Worked example: distance to the site's neighbours, change in volume per atom and density of states near the Fermi level for point defects in crystals that contain phosphorus

The distance to the site's neighbours, change in volume per atom and density of states near the Fermi level of 18 point defects in crystals that contain phosphorus are given below. These values come from calculations with PBEsol in the unnamed code.

| crystal | crystal structure | defect | mean distance to neighbours (Å) | change in volume (%) | DOS within 0.4 eV of the Fermi level (states/eV per atom) |
|---|---|---|---|---|---|
| MnNiP | P-62m | 11.1% Cu | 2.273 | 0.4 | 0.653 |
| ZrRuP | Pnma | 25% Hf | 2.833 | -0.5 | 0.540 |
| MgPt5P | P4/mmm | C-doped, cell of 28 atoms | 2.400 | -1.0 | 0.470 |
| Hf3P2 | Pnma | W-doped, cell of 40 atoms | 2.615 | -1.0 | 0.462 |
| CaZnNiP2 | I-4m2 | Fe-doped, cell of 25 atoms | 2.278 | 0.0 | 0.434 |
| MoP | WC type | Gd-doped, cell of 36 atoms | 2.573 | 2.4 | 0.424 |
| TaNbAsP | Imm2 | Ge-doped, cell of 36 atoms | 2.599 | 0.1 | 0.248 |
| TaNbP2 | Cm | Te-doped, cell of 36 atoms | 2.654 | 1.8 | 0.247 |
| CuPSe | Pnma | Zn-doped, cell of 24 atoms | 2.419 | 1.1 | 0.211 |
| WP2 | Cmc2_1 | Ge-doped, cell of 36 atoms | 2.270 | 0.6 | 0.207 |
| Ba2Ag2BiP | P-6m2 | 25% Cs | 3.934 | 5.8 | 0.206 |
| NbAsP | C2/m | Se-doped, cell of 36 atoms | 2.396 | 0.8 | 0.186 |
| In5P3N2 | R3m | Ru-doped, cell of 30 atoms | 1.837 | -2.0 | 0.138 |
| LaRu4P12 | Im-3 | Ni-doped, cell of 34 atoms | 2.307 | -0.7 | 0.137 |
| Al6Ga2P3N5 | R3m | Ge-doped, cell of 48 atoms | 2.327 | 0.0 | 0.135 |
| Al4PN3 | P3m1 | Ge-doped, cell of 32 atoms | 2.377 | -0.1 | 0.121 |
| Ga4In2Sb3P3 | Pmm2 | Cd-doped, cell of 24 atoms | 2.685 | -1.2 | 0.103 |
| B7P2N5 | R3m | 3.57% Si | 1.778 | 0.5 | 0.100 |

Look at the column for the change in volume per atom. Its largest entry, 5.8 %, is that of Ba2Ag2BiP with 25% Cs. Its smallest entry, -2.0 %, is that of Ru-doped In5P3N2. Sorting by the distance to the site's neighbours does not put the change in volume per atom in any clear order. The two quantities appear unrelated here.